The table lists the effective electron mass and formation energy of 12 crystals that contain magnesium. All values were calculated with r2SCAN+D3(BJ)-ATM in the unnamed plane-wave code.

| crystal | electron mass (mₑ) | formation energy (eV/atom) |
|---|---|---|
| Mg2Zn2CdTe5 (Imm2) | 0.151 | −0.73 |
| MgZn2Cd3O6 (P31m) | 0.167 | −1.57 |
| MgZn3Cd2O6 (Cm) | 0.181 | −1.65 |
| CaMg2ZnCd2Se6 (Cm) | 0.182 | −1.18 |
| MgZn4S3O2 (Imm2) | 0.218 | −1.38 |
| CaMg2ZnCd2S6 (Cm) | 0.245 | −1.37 |
| Mg2Zn2CdO5 (Imm2) | 0.278 | −2.02 |
| MgZn2Si3N6 (P31m) | 0.284 | −0.80 |
| Mg3ZnSn2O8 (R-3m) | 0.285 | −2.30 |
| CaMg2ZnCd2O6 (Cm) | 0.289 | −2.11 |
| Mg4SiSnO8 (F-43m) | 0.365 | −2.76 |
| MgZr2O5 (Cmcm) | 1.567 | −3.53 |

The table shows a trend. Where the effective electron mass is larger, the formation energy is mostly lower. MgZn2Si3N6 is an exception. Its effective electron mass is larger than that of MgZn3Cd2O6 (0.284 mₑ against 0.181 mₑ). Yet its formation energy is higher: −0.80 eV/atom against −1.65 eV/atom. Going down the group for one element, the formation energy rises without a break: CaMg2ZnCd2O6 −2.11 eV/atom, CaMg2ZnCd2S6 −1.37 eV/atom, CaMg2ZnCd2Se6 −1.18 eV/atom.